Calculated minimum direct gaps of crystals of three elements

I used PySCF with B3LYP to calculate the minimum direct gaps of 14 crystals of three elements, and the table lists the results. The crystal structures were relaxed beforehand with a different method, PBE. The column of mean atomic masses is derived from the formulas alone.

```json
[
  {"crystal": "Ca3GeO", "structure": "Pm-3m", "minimum direct gap (eV)": 0.95, "mean atomic mass (u)": 41.8},
  {"crystal": "Ca3SnO", "structure": "Pm-3m", "minimum direct gap (eV)": 0.82, "mean atomic mass (u)": 51.0},
  {"crystal": "PbTiO3", "structure": "cubic perovskite", "minimum direct gap (eV)": 3.19, "mean atomic mass (u)": 60.6},
  {"crystal": "PbTiO3", "structure": "P4mm", "minimum direct gap (eV)": 4.41, "mean atomic mass (u)": 60.6},
  {"crystal": "Al3InAs4", "structure": "P-43m", "minimum direct gap (eV)": 2.41, "mean atomic mass (u)": 61.9},
  {"crystal": "Ca3SbAs", "structure": "Pmm2", "minimum direct gap (eV)": 1.79, "mean atomic mass (u)": 63.4},
  {"crystal": "CuAg3Cl4", "structure": "P-43m", "minimum direct gap (eV)": 2.04, "mean atomic mass (u)": 66.1},
  {"crystal": "In3AsP2", "structure": "P3m1", "minimum direct gap (eV)": 0.93, "mean atomic mass (u)": 80.2},
  {"crystal": "Ag3AuCl4", "structure": "P-43m", "minimum direct gap (eV)": 2.04, "mean atomic mass (u)": 82.8},
  {"crystal": "In2AsP", "structure": "P3m1", "minimum direct gap (eV)": 0.76, "mean atomic mass (u)": 83.9},
  {"crystal": "Cd2SeS", "structure": "P6_3mc", "minimum direct gap (eV)": 1.78, "mean atomic mass (u)": 84.0},
  {"crystal": "K2PtBr4", "structure": "P4/mmm", "minimum direct gap (eV)": 3.17, "mean atomic mass (u)": 84.7},
  {"crystal": "Cd3HgSe4", "structure": "Pm", "minimum direct gap (eV)": 1.18, "mean atomic mass (u)": 106.7},
  {"crystal": "Cd3HgTe4", "structure": "Pm", "minimum direct gap (eV)": 1.22, "mean atomic mass (u)": 131.0}
]
```

At 4.41 eV, the minimum direct gap of PbTiO3 (P4mm) is the largest in the set. The smallest minimum direct gap belongs to In2AsP, with 0.76 eV. No clear trend links the minimum direct gaps in the table to the mean atomic masses.